## Ionisation energy, electron affinity and minimum direct gap in a set of films that contain sulfur

Using GPAW 26.7.0 with HSE06@PBE, we calculated the ionisation energy, electron affinity and minimum direct gap for 13 films that contain sulfur. The table shows what came out. We took the crystal structures as relaxed beforehand with r2SCAN.

```
crystal         crystal structure    film  ionisation energy (eV)  electron affinity (eV)  minimum direct gap (eV)
Pb4TeSeS2(100)               C2/m   7.0 Å                   5.617                     4.6                    1.005
SnSeS(110)                   Imma   8.0 Å                   6.381                     4.9                    1.504
Pb2SeS(100)                P4/nmm   8.6 Å                   4.936                     3.2                    1.757
SnS2(001)                   Fd-3m  10.5 Å                   6.607                     4.8                    1.824
Cd3SeS2(010)                 Imm2  18.8 Å                   6.365                     4.4                    1.922
HgPbS2(11-20)                 R3m   6.1 Å                   5.880                     3.8                    2.236
MgPbSeS(11-20)              P-6m2   7.9 Å                   5.645                     3.4                    2.290
ZnCd2SeS2(100)              I-4m2   8.1 Å                   6.350                     4.0                    2.394
CdS(11-20)               wurtzite   8.3 Å                   6.786                     4.0                    2.747
Ba2MgSO6(110)               Fm-3m  11.0 Å                   6.221                     3.2                    3.001
SrS(110)                rock salt  12.7 Å                   4.834                     1.7                    3.137
Ag2S(010)                    Cmcm   3.5 Å                   6.741                     3.3                    3.402
MgS(10-10)               wurtzite   3.5 Å                   7.117                     2.5                    4.784
```

Crystals with a larger minimum direct gap mostly have a smaller electron affinity. Not every pair fits. ZnCd2SeS2(100) has a minimum direct gap of 2.394 eV and Pb2SeS(100) one of 1.757 eV, so the minimum direct gap of ZnCd2SeS2(100) is larger, but the electron affinity of ZnCd2SeS2(100) is larger: 4.0 eV, compared with 3.2 eV for Pb2SeS(100). The mean minimum direct gap is 1.812 eV for the 6 crystals that contain selenium and 3.019 eV for those that do not.